## Table of crystals that contain potassium with their formation energy and mean nearest-neighbour distance

Here are 15 crystals that contain potassium with their formation energy and mean nearest-neighbour distance. The values come from SCAN calculations run in VASP. The mean atomic mass isn't a calculated result. It follows directly from the formula.

| crystal | structure | formation energy (eV/atom) | mean nearest-neighbour distance (Å) | mean atomic mass (u) |
|---|---|---|---|---|
| KLuZr2O6 | Pmm2 | -3.45 | 2.092 | 49.3 |
| KScSiO4 | P6_3 | -3.15 | 1.849 | 25.2 |
| KZr2AlO6 | Amm2 | -3.13 | 1.958 | 34.5 |
| KNbO3 | Amm2 | -2.73 | 2.095 | 36.0 |
| KNbO3 | cubic perovskite | -2.72 | 2.178 | 36.0 |
| KGaSiO4 | P6_3 | -2.60 | 1.834 | 28.7 |
| K2MgO2 | Immm | -1.76 | 2.262 | 26.9 |
| KLiSe | P4/nmm | -1.40 | 2.866 | 41.7 |
| KAgCl2 | P-3m1 | -1.37 | 2.867 | 54.5 |
| KCdHCO3 | P-6m2 | -1.35 | 1.655 | 30.4 |
| KNa3O2 | Pn-3m | -1.28 | 2.513 | 23.3 |
| K3NaTe2 | P-4m2 | -1.12 | 3.428 | 65.9 |
| KAgI2 | P-3m1 | -1.03 | 3.191 | 100.2 |
| KGaIn2 | F-43m | -0.04 | 3.229 | 84.6 |
| KAl2Ga | F-43m | 0.30 | 3.047 | 40.7 |

Crystals with a larger mean nearest-neighbour distance mostly have a higher formation energy as well, though not in every case. One exception is KNbO3 (Amm2) compared with KCdHCO3: the mean nearest-neighbour distance of KNbO3 (Amm2) is larger (2.095 Å against 1.655 Å), but its formation energy is lower, at -2.73 eV/atom against -1.35 eV/atom. Split the table by whether the crystals contain oxygen: the 9 that do average -2.46 eV/atom in formation energy, the others -0.78 eV/atom.